### Crystals that contain aluminium: bulk modulus, Young's modulus and volume per atom

In the following table, 10 crystals that contain aluminium are compared by their bulk modulus, Young's modulus and volume per atom. These values come from calculations with PET-OMat-S in UPET 0.3.1.

| crystal | bulk modulus (GPa) | Young's modulus (GPa) | volume per atom (Å³) |
|---|---|---|---|
| AlGa2In3Te6 (Cm) | 37 | 45 | 28.744 |
| AlInSbAs (P3m1) | 49 | 66 | 29.729 |
| Al2Ga3In3As8 (Pm) | 56 | 81 | 25.806 |
| Al3Ga4InSbAs7 (Pm) | 57 | 86 | 25.189 |
| Al2GaIn5P8 (Amm2) | 66 | 92 | 24.166 |
| Al3AsP2 (P-4m2) | 77 | 111 | 21.721 |
| Al8Cd2NiPt (P2/m) | 80 | 76 | 18.648 |
| NbAlSiC (P-3m1) | 132 | 86 | 13.768 |
| Al2NiPt (Pmn2_1) | 147 | 132 | 13.997 |
| YAl3Ga3InN8 (Pm) | 154 | 195 | 12.574 |

- The volume per atom ranges from 12.574 Å³ for YAl3Ga3InN8 up to 29.729 Å³ for AlInSbAs.
- On the whole, the volume per atom tends to be smaller where the bulk modulus is higher.
- AlInSbAs departs from this tendency: its bulk modulus is higher than that of AlGa2In3Te6 (49 GPa against 37 GPa), yet its volume per atom is larger (29.729 Å³ against 28.744 Å³).
- A mean volume per atom of 24.368 Å³ is found for the 6 crystals that contain indium, while the other crystals have a mean of 17.034 Å³.

Whether all of these crystals can be made is not something these calculations can show. Some of them exist only on paper.